# Calculated ionisation energy, minimum direct gap and electron affinity for films with (001) faces that contain oxygen

The table below gives the ionisation energy, minimum direct gap and electron affinity of 14 films with (001) faces that contain oxygen, calculated with LDA in VASP. Structural relaxation was done beforehand, with PBEsol.

| crystal | crystal structure | film | ionisation energy (eV) | minimum direct gap (eV) | electron affinity (eV) |
|---|---|---|---|---|---|
| HfTiO4(001) | P2_1 | 10.1 Å | 4.8 | 2.6 | 2.3 |
| SrHfO3(001) | Pnma | 11.5 Å | 6.1 | 3.7 | 2.4 |
| ZrSiO4(001) | I4_1/a | 10.5 Å | 7.7 | 4.2 | 3.6 |
| ZrTiO4(001) | P2/c | 12.7 Å | 6.5 | 2.2 | 4.3 |
| TaInO4(001) | P2/c | 7.8 Å | 6.9 | 2.6 | 4.4 |
| LiGaO2(001) | I4_1/amd | 10.7 Å | 5.9 | 2.1 | 4.4 |
| Hf2SeO3(001) | – | 10 Å, Se at the surface | 6.8 | 2.3 | 4.6 |
| TiO2(001) | I4_1/amd | 7.2 Å | 6.6 | 1.8 | 5.1 |
| TaAlSeO3(001) | – | 10 Å, Se at the surface | 6.2 | 1.4 | 5.1 |
| MgTa2O6(001) | P4_2/mnm | 18.4 Å | 7.8 | 2.6 | 5.2 |
| Ti3SeO5(001) | – | 14 Å, Se at the surface | 6.8 | 1.8 | 5.3 |
| Ti3SO5(001) | – | 14 Å, S at the surface | 7.3 | 2.1 | 5.5 |
| SiGeO4(001) | P-42_1m | 11.2 Å | 6.8 | 0.9 | 5.9 |
| SnO2(001) | Pa-3 | 10.2 Å | 7.7 | 0.7 | 7.0 |

Crystals with a larger electron affinity tend to have a smaller minimum direct gap. One exception is MgTa2O6(001). Its electron affinity of 5.2 eV is larger than the 4.4 eV of LiGaO2(001), but its minimum direct gap, 2.6 eV, is larger than that of LiGaO2(001), 2.1 eV.

A further case is Ti3SO5(001) compared with TaAlSeO3(001). Although Ti3SO5(001) has the larger electron affinity (5.5 eV versus 5.1 eV), its minimum direct gap is larger, at 2.1 eV versus 1.4 eV. The 3 crystals that contain hafnium have a mean minimum direct gap of 2.9 eV, while the others have a mean of 2.0 eV. The largest minimum direct gap in the table belongs to ZrSiO4(001), at 4.2 eV, and the smallest to SnO2(001), at 0.7 eV.